**Minimum direct gaps calculated for crystals of space group P3m1**

For 8 crystals of space group P3m1, the minimum direct gaps were calculated with vdW-DF-C09 using SIESTA 5.4.2 and are given below. The structures used here had been relaxed with PBE in a previous step. The column with the mean atomic mass follows from the formula alone.

\begin{tabular}{lrr}
\hline
crystal & minimum direct gap (eV) & mean atomic mass (u) \\
\hline
MgZnCdO3 & 0.5 & 42 \\
MgZn3O4 & 1.2 & 36 \\
Sc3Al2BN6 & 2.7 & 24 \\
YAlBN3 & 1.8 & 28 \\
ScAlBN3 & 2.1 & 21 \\
AlInBN3 & 0.9 & 32 \\
AlGaBN3 & 3.3 & 25 \\
Al2AsP & 1.9 & 40 \\
\hline
\end{tabular}

Crystals with a larger minimum direct gap mostly have a lower mean atomic mass. AlGaBN3 does not follow this tendency: its minimum direct gap is larger than that of ScAlBN3 (3.3 eV compared with 2.1 eV), yet its mean atomic mass is higher (25 u compared with 21 u).

The 5 crystals that contain boron have a mean minimum direct gap of 2.2 eV. For the others, the mean is 1.2 eV. The minimum direct gap ranges from 0.5 eV for MgZnCdO3 to 3.3 eV for AlGaBN3.